Here I collect 10 crystals of space group P3m1 together with their transverse speed of sound and elastic constant C13. All values come from my own SevenNet-l3i5 calculations in SevenNet.

| crystal | transverse speed of sound (km/s) | C13 (GPa) |
|---|---|---|
| TiV4CN4 | 5.11 | 133.0 |
| NbVSi3C5 | 4.00 | 132.9 |
| LuScAl2O6 | 3.05 | 34.0 |
| AlGa3In2P6 | 2.99 | 34.0 |
| YGaN2 | 2.48 | 105.4 |
| Al5Ni2Cu2Pt | 2.36 | 100.9 |
| TiMo2SiC4 | 2.32 | 152.2 |
| SiSn | 2.23 | 40.9 |
| CoCuRhIr | 2.04 | 126.8 |
| InCoAu2 | 0.92 | 125.8 |

If there is a connection between elastic constant C13 and transverse speed of sound in these crystals, the table does not show it clearly.